Calculations with PBE+D3(BJ) in GPAW give the maximum gap near the Fermi level and maximum atomic spin moment of 9 point defects in crystals that contain gallium, collected in the table below. These values rest on structures that had already been relaxed with a different method, PBEsol.

| crystal | crystal structure | defect | max. gap near the Fermi level (eV) | max. spin moment of an atom (μB) |
|---|---|---|---|---|
| ZnAlGaO4 | Imma | Ag-doped, cell of 28 atoms | 1.99 | 0.40 |
| MgGa2O4 | Imma | Ga vacancy (4-fold site), cell of 27 atoms | 2.12 | 0.38 |
| Ga2CdO4 | spinel | Cd vacancy, cell of 27 atoms | 1.62 | 0.28 |
| Al3GaB2N6 | P31m | B vacancy, cell of 35 atoms | 2.74 | 0.24 |
| Al3GaO6 | R3 | Zn-doped, cell of 40 atoms | 4.42 | 0.11 |
| GaN | wurtzite | N interstitial, cell of 37 atoms | 0.47 | 0.21 |
| InGaZnO4 | R3m | Hg-doped, cell of 28 atoms | 0.45 | 0.18 |
| Sr3GaN3 | P6_3/m | Sr vacancy, cell of 27 atoms | 0.46 | 0.15 |
| AlGaO3 | R32 | 12.5% Ge | 3.10 | 0.25 |

No clear pattern links maximum gap near the Fermi level and maximum atomic spin moment among these crystals. Ag-doped ZnAlGaO4 tops the list for maximum atomic spin moment with 0.40 μB, while Zn-doped Al3GaO6 comes last with 0.11 μB.